# Computed longitudinal speed of sound and band gap across crystals of space group R-3m that contain oxygen

Listed here are 9 crystals of space group R-3m that contain oxygen with their longitudinal speed of sound and band gap, each obtained from an r2SCAN calculation in the unnamed code.

| crystal | longitudinal speed of sound (km/s) | band gap (eV) |
|---|---|---|
| Cu3AgO2 | 3.870 | 0.92 |
| KBiO2 | 4.426 | 1.18 |
| AlInAu2O4 | 4.825 | 0.32 |
| AlGaAu2O4 | 5.282 | 0.54 |
| LiRhO2 | 5.807 | 1.86 |
| La4ZrHf3O14 | 6.329 | 4.70 |
| La4Zr3HfO14 | 6.708 | 4.58 |
| NaCoO2 | 7.657 | 1.78 |
| LiCoO2 | 7.667 | 1.91 |

Crystals with a larger band gap mostly have a higher longitudinal speed of sound as well, though not in every case. For Cu3AgO2 and AlInAu2O4, things go the other way: Cu3AgO2 leads in band gap with 0.92 eV against 0.32 eV, but its longitudinal speed of sound is lower, at 3.870 km/s compared with 4.825 km/s. Another exception concerns KBiO2 and AlGaAu2O4. With 1.18 eV against 0.54 eV, KBiO2 has the larger band gap of the two, but its longitudinal speed of sound (4.426 km/s) is lower than that of AlGaAu2O4 (5.282 km/s). The highest longitudinal speed of sound in the table belongs to LiCoO2, at 7.667 km/s, and the lowest to Cu3AgO2, at 3.870 km/s.